### Calculated ionisation energy, electron affinity, mean nearest-neighbour distance and minimum direct gap for films with (001) faces that contain fluorine

Listed below are 8 films with (001) faces that contain fluorine together with their ionisation energy, electron affinity, mean nearest-neighbour distance and minimum direct gap. All values were obtained from PBEsol calculations performed in Quantum ESPRESSO.

```
crystal        crystal structure                    film  ionisation energy (eV)  electron affinity (eV)  mean nearest-neighbour distance (Å)  minimum direct gap (eV)
KF(001)                rock salt                  16.0 Å                     6.1                    0.75                               2.6340                      5.3
NaF(001)               rock salt                  13.9 Å                     6.8                    1.07                               2.3179                      5.7
SnPbF4(001)                    –  8 Å, Sn at the surface                     6.4                    2.58                               2.2820                      4.0
PbF2(001)               P4_12_12                  12.1 Å                     6.5                    2.31                               2.2812                      4.3
CdPbF4(001)                    –  8 Å, Cd at the surface                     7.3                    3.64                               2.2718                      4.0
NaMgF3(001)                 Pnma                  10.7 Å                     8.0                    2.10                               2.0246                      5.9
CsReN2F2(001)               C2/c                  12.2 Å                     5.1                    3.52                               1.9886                      1.6
Li2TiF6(001)            P4_2/mnm                   8.9 Å                     8.4                    3.64                               1.8786                      4.8
```

The electron affinity and the mean nearest-neighbour distance broadly move in opposite directions: where the electron affinity is larger, the mean nearest-neighbour distance is usually smaller. The tendency does not hold for SnPbF4(001) and NaMgF3(001). Although the electron affinity of SnPbF4(001) is larger (2.58 eV compared with 2.10 eV), its mean nearest-neighbour distance, 2.2820 Å, is larger than that of NaMgF3(001), 2.0246 Å.